This table gives the volume per atom, maximum atomic spin moment and formation energy of 11 crystals that contain indium. Every value was computed with PBE+U using VASP.

| crystal | structure | volume per atom (Å³) | max. spin moment of an atom (μB) | formation energy (eV/atom) |
|---|---|---|---|---|
| GdInO3 | P6_3cm | 14.87 | 6.84 | -2.94 |
| SrEu2In4Sn | Cmcm | 31.24 | 6.76 | -0.52 |
| Eu2GaInO5 | Ima2 | 15.09 | 6.73 | -2.59 |
| CsMnInF6 | Imma | 19.21 | 4.67 | -2.98 |
| Ba2MnIn2O6 | I4/mmm | 16.13 | 4.15 | -2.23 |
| V2Mn2InO10 | C2/m | 12.79 | 3.55 | -2.03 |
| Sr5Mn2InO10 | I4/mmm | 14.34 | 3.53 | -2.62 |
| Zn3CrInO6 | R3m | 12.39 | 3.03 | -1.88 |
| NaCrIn2F6 | Fm-3m | 15.82 | 2.91 | -2.61 |
| Ba2CrInO5 | Ima2 | 16.68 | 2.79 | -2.48 |
| V2AlInO8 | P-3m1 | 13.00 | 0.00 | -2.42 |

Among all entries, SrEu2In4Sn shows the highest formation energy (-0.52 eV/atom) and CsMnInF6 the lowest (-2.98 eV/atom). Comparing volume per atom with formation energy across the entries reveals no clear pattern.